Surface energy, mean nearest-neighbour distance and electron affinity of films that contain oxygen

I used the unnamed code with r2SCAN+D3(BJ)-ATM to calculate the surface energy, mean nearest-neighbour distance and electron affinity of 14 films that contain oxygen, and the table lists the results.

| crystal | crystal structure | film | surface energy (J/m²) | mean nearest-neighbour distance (Å) | electron affinity (eV) |
|---|---|---|---|---|---|
| Li2MgZrO4(100) | I-4m2 | 4.2 Å | 1.08 | 2.0478 | 1.150 |
| La2O3(0001) | P-3m1 | 12.4 Å | 0.94 | 2.4272 | 1.284 |
| HfO2(101) | P4_2/nmc | 11.7 Å | 1.49 | 2.0606 | 2.264 |
| LaTaO4(010) | P2/c | 11.3 Å | 0.84 | 1.9791 | 2.619 |
| BiVO4(101) | I4_1/a | 4.7 Å | 0.43 | 1.7721 | 3.399 |
| YNbO4(010) | C2/c | 10.9 Å | 1.45 | 1.9279 | 3.458 |
| TaNbO5(010) | P2_1/m | 5.7 Å | 0.88 | 1.8582 | 3.558 |
| HfSiO4(110) | I4_1/amd | 4.7 Å | 1.64 | 1.7199 | 3.592 |
| SiO2(001) | P4_2/mnm | 8.1 Å | 2.99 | 1.6850 | 3.627 |
| Li2TaNbO6(11-20) | R-3 | 7.7 Å | 1.46 | 1.9149 | 4.000 |
| Ta2O5(010) | Cmmm | 19.5 Å | 0.91 | 1.9271 | 4.468 |
| Sc2TaNbO8(010) | Cmmm | 10.4 Å | 0.79 | 1.9706 | 4.843 |
| TiO2(101) | I4_1/amd | 10.5 Å | 0.80 | 1.8610 | 4.888 |
| BSbO4(110) | I4_1/amd | 4.4 Å | 1.49 | 1.5992 | 6.308 |

I find no clear connection between the surface energy and the mean nearest-neighbour distance of these crystals. The surface energy ranges from 0.43 J/m² for BiVO4(101) to 2.99 J/m² for SiO2(001).